## Progress table: formation energy and maximum atomic spin moment of crystals that contain cadmium

This report covers 15 crystals that contain cadmium. For each of them I calculated the formation energy and maximum atomic spin moment with PBE+U in VASP, and the table gives the values.

\begin{tabular}{lrrr}
\hline
crystal & structure & formation energy (eV/atom) & max. spin moment of an atom (μB) \\
\hline
Gd2CdPt2 & P4/mbm & -0.97 & 6.95 \\
Eu2CdAu2 & P4/mbm & -0.68 & 6.75 \\
Nb2MnCdO7 & Ima2 & -2.54 & 4.65 \\
Li2CdFeF7 & Ima2 & -2.76 & 4.43 \\
NaCdFe2F9 & C2/c & -2.67 & 4.42 \\
RbCdFeF6 & Imma & -2.73 & 4.41 \\
VCdFeO4 & Pnma & -1.88 & 4.28 \\
NbCdFeO5 & C2/c & -2.15 & 4.22 \\
Mn3Cd2O8 & C2/m & -1.75 & 3.20 \\
CsCrCdF6 & Imma & -2.92 & 2.90 \\
CaCr2CdO6 & Pmc2\_1 & -2.17 & 2.19 \\
VCd2AsO6 & Cmc2\_1 & -1.77 & 1.87 \\
VCdAg2F8 & I-4 & -2.21 & 1.09 \\
V2Cd3O7 & Cmc2\_1 & -1.90 & 1.03 \\
VCd2O4 & P4\_322 & -1.85 & 1.02 \\
\hline
\end{tabular}

I see no clear relation between maximum atomic spin moment and formation energy in this table. Of the crystals in the table, Eu2CdAu2 has the highest formation energy (-0.68 eV/atom) and CsCrCdF6 the lowest formation energy (-2.92 eV/atom).

Calculations of this kind do not show whether all of these crystals can be made, and some of them exist only on paper.